**Table of band gap, formation energy and volume per atom for crystals that contain strontium**

For each of 8 crystals that contain strontium, the table gives the band gap, formation energy and volume per atom as calculated with N12 in VASP 6.6.1.

| crystal | structure | band gap (eV) | formation energy (eV/atom) | volume per atom (Å³) |
|---|---|---|---|---|
| SrNiGe3 | I4mm | 0.0 | -0.4941 | 18.3 |
| SrIrGe3 | I4mm | 0.0 | -0.5270 | 19.6 |
| SrPdGe3 | I4mm | 0.0 | -0.5387 | 20.0 |
| SrRhGe3 | I4mm | 0.0 | -0.5779 | 19.5 |
| Sr2LiRuO6 | I4/m | 0.0 | -1.8102 | 11.7 |
| SrO | zinc blende | 2.6 | -2.4679 | 21.3 |
| SrO | P6_3/mmc | 2.8 | -2.5642 | 19.9 |
| SrO | rock salt | 3.4 | -2.6177 | 16.8 |

The values of formation energy span the interval between SrO (rock salt), with -2.6177 eV/atom, and SrNiGe3, with -0.4941 eV/atom. The band gaps and formation energies broadly run in opposite directions: crystals with a larger band gap mostly show a lower formation energy. Of the crystals listed, 4 contain germanium. Their mean formation energy is -0.5344 eV/atom, compared with -2.3650 eV/atom for the others.